Calculations with PBE+D3(BJ) in VASP 6.6.1 give the lattice parameter b and volume per atom of the 9 crystals of space group Pm that contain sulfur listed in the table below. One column stands apart: the mean atomic mass is fixed by the formula and is not a result of the calculations.

<table>
<tr><th>crystal</th><th>b (Å)</th><th>mean atomic mass (u)</th><th>volume per atom (Å³)</th></tr>
<tr><td>PtSnTeSeS2</td><td>3.808</td><td>97</td><td>22.357</td></tr>
<tr><td>Sn4Te2Se3S3</td><td>3.819</td><td>89</td><td>25.782</td></tr>
<tr><td>Hf2W2SeS7</td><td>3.303</td><td>86</td><td>19.438</td></tr>
<tr><td>PtSnSe3S</td><td>3.762</td><td>97</td><td>21.797</td></tr>
<tr><td>ZrWSe2S2</td><td>3.389</td><td>83</td><td>20.658</td></tr>
<tr><td>Ta2Mo2Se3S5</td><td>3.281</td><td>79</td><td>19.027</td></tr>
<tr><td>Ge4Se7S</td><td>3.579</td><td>73</td><td>21.861</td></tr>
<tr><td>Bi4S4Br3Cl</td><td>4.038</td><td>103</td><td>26.441</td></tr>
<tr><td>NbW3Se5S3</td><td>3.270</td><td>95</td><td>19.235</td></tr>
</table>

As a broad tendency, the crystals with the larger volume per atom are also those with the larger lattice parameter b, but the tendency admits exceptions. One departure from the rule is found in Ge4Se7S, whose volume per atom of 21.861 Å³ is larger than the 21.797 Å³ of PtSnSe3S, while its lattice parameter b of 3.579 Å is smaller than the 3.762 Å of PtSnSe3S. Among the 3 crystals that contain tungsten, the mean lattice parameter b is 3.321 Å. The remaining crystals have a mean of 3.715 Å.